Results for crystals of four elements: volume per atom and formation energy

For 11 crystals of four elements, I calculated the volume per atom and formation energy with r2SCAN+D3(BJ), using VASP. The values are collected below.

| crystal | structure | volume per atom (Å³) | formation energy (eV/atom) |
|---|---|---|---|
| Au8TeSe4S3 | P3m1 | 23.9 | 0.137 |
| InB3P2N2 | Cm | 13.1 | -0.193 |
| BaAuSi2Ge | I4mm | 21.1 | -0.418 |
| NbReTe2S2 | Pmn2_1 | 22.2 | -0.584 |
| Sc2AlB3N6 | P3m1 | 10.6 | -0.635 |
| TiPt3Se7S | Pm | 21.4 | -0.640 |
| Al3B3AsN5 | Cm | 12.4 | -0.677 |
| TaMo3TeS7 | Cm | 19.2 | -1.000 |
| Nb2ReWS8 | Pmm2 | 18.4 | -1.099 |
| TaNb3TeS7 | Cm | 20.5 | -1.171 |
| Hf2TeSeS2 | P2/m | 25.6 | -1.560 |

Of the crystals listed, Hf2TeSeS2 has the largest volume per atom, at 25.6 Å³, while Sc2AlB3N6 has the smallest, at 10.6 Å³. Within this table, knowing the volume per atom of a crystal tells one little about its formation energy.